Crystals that contain aluminium: Young's modulus and volume per atom

This table covers 15 crystals that contain aluminium. It gives their Young's modulus and volume per atom, calculated with PET-OMat-S. The program was UPET.

```
crystal	Young's modulus (GPa)	volume per atom (Å³)
LiAlAg2 (Heusler)	89	15.9
Al3FeNi3Ag (P4mm)	164	12.5
AlPt (CsCl type)	89	14.8
AlGaIn2Sb2As2 (Pmm2)	66	29.8
Al5Co4Au (Cm)	153	13.7
ScAl2InN4 (Ama2)	192	12.9
Al3Mo2 (I4/mmm)	178	15.5
AlGa2In3P6 (P3m1)	94	23.6
AlCoNi (Cm)	164	11.6
AlN (P6_3/mmc)	298	9.9
Y2AlN3 (Immm)	227	12.9
Al3BiSbAs (P3m1)	71	28.9
AlIn2BiAs2 (Cm)	56	30.5
Zn2Al2Pd5Pt7 (I-42m)	142	15.0
CaAl2SiPb (P3m1)	16	24.7
```

There is a negative tendency. Where the volume per atom is larger, the Young's modulus is mostly lower. An exception: Al3Mo2 has a larger volume per atom than Al5Co4Au (15.5 Å³ against 13.7 Å³). Its Young's modulus is higher all the same (178 GPa against 153 GPa). The tendency also fails for ScAl2InN4 compared with AlCoNi. ScAl2InN4 has the larger volume per atom (12.9 Å³ against 11.6 Å³). Its Young's modulus is nevertheless higher (192 GPa against 164 GPa). Split the table. The 3 crystals that contain nitrogen average 239 GPa in Young's modulus. The others average 107 GPa. The highest Young's modulus belongs to AlN, at 298 GPa. The lowest Young's modulus belongs to CaAl2SiPb, at 16 GPa.